**Density and volume per atom of crystals that contain gallium**

The following density and volume per atom values were obtained from VASP 6.6.1 calculations with RPBE+D3(BJ). The set comprised 9 crystals that contain gallium. The mean atomic mass listed was obtained from the formula of each crystal.

| crystal | structure | density (g/cm³) | volume per atom (Å³) | mean atomic mass (u) |
|---|---|---|---|---|
| GaSb | zinc blende | 6.19 | 25.68 | 95.74 |
| GaAs | zinc blende | 5.78 | 20.79 | 72.32 |
| Ga4S | Pm-3m | 4.50 | 22.96 | 62.19 |
| GaP | zinc blende | 4.51 | 18.55 | 50.35 |
| GaF | zinc blende | 3.04 | 24.27 | 44.36 |
| GaF | CsCl type | 5.31 | 13.87 | 44.36 |
| GaN | wurtzite | 6.43 | 10.81 | 41.87 |
| GaN | rock salt | 7.83 | 8.88 | 41.87 |
| GaN | zinc blende | 6.42 | 10.82 | 41.87 |

A larger volume per atom mostly went together with a higher mean atomic mass. GaF (zinc blende) and GaAs went against this trend. GaF (zinc blende) had the larger volume per atom of the two (24.27 Å³ against 20.79 Å³), yet its mean atomic mass was lower: 44.36 u against 72.32 u. For GaN (zinc blende) 10.82 Å³, GaP 18.55 Å³, GaAs 20.79 Å³, GaSb 25.68 Å³, with one element moving down its group, each step gave a higher volume per atom.